Calculations with PET-OMAD-S in UPET gave the Poisson's ratio, bulk modulus and shear modulus of 17 crystals that contain niobium, which are listed in the table.

\begin{tabular}{lrrrr}
\hline
crystal & structure & Poisson's ratio & bulk modulus (GPa) & shear modulus (GPa) \\
\hline
TaNbTe8 & P422 & 0.209 & 35.3 & 25.52 \\
NbVN2 & Pmm2 & 0.222 & 305.1 & 208.44 \\
Nb6B3C & Amm2 & 0.228 & 230.1 & 152.65 \\
Hf3NbN4 & Cmmm & 0.251 & 254.9 & 152.42 \\
NbVC2 & C2/m & 0.266 & 282.4 & 156.66 \\
Nb4C3N & Pm-3m & 0.280 & 271.6 & 139.78 \\
Ta3NbSe6 & Pm & 0.283 & 89.4 & 45.34 \\
Ti2Nb2Si3Ge & Pmm2 & 0.304 & 131.8 & 59.30 \\
Zr3Nb2Al3 & P6\_3/mcm & 0.323 & 110.5 & 44.49 \\
TaNbW12 & Cmmm & 0.327 & 273.0 & 106.49 \\
NbW3 & P2/m & 0.332 & 258.0 & 97.63 \\
NbW2 & cubic Laves & 0.341 & 246.5 & 87.91 \\
Hf2TaNbSi4 & Pmmm & 0.348 & 154.3 & 52.13 \\
Nb3CN & R3m & 0.352 & 230.1 & 75.80 \\
NbCoSb & half-Heusler & 0.361 & 154.3 & 47.10 \\
TaNb2P3 & I4/mmm & 0.370 & 172.7 & 49.24 \\
Nb2Mo & CdI2 type & 0.377 & 179.1 & 47.85 \\
\hline
\end{tabular}

Across the table, the bulk modulus ranged from 35.3 GPa for TaNbTe8 to 305.1 GPa for NbVN2. A higher bulk modulus tended to go with a higher shear modulus. An exception appeared between NbW3 and Nb6B3C. The bulk modulus was 258.0 GPa for NbW3 and 230.1 GPa for Nb6B3C, but the shear modulus was 97.63 GPa and 152.65 GPa, so the shear modulus of NbW3 was lower. Likewise, Nb2Mo showed the higher bulk modulus (179.1 GPa, compared with 131.8 GPa for Ti2Nb2Si3Ge), while its shear modulus was lower (47.85 GPa, compared with 59.30 GPa). The mean bulk modulus was 265.4 GPa for the 4 crystals that contain nitrogen and 178.3 GPa for all other entries.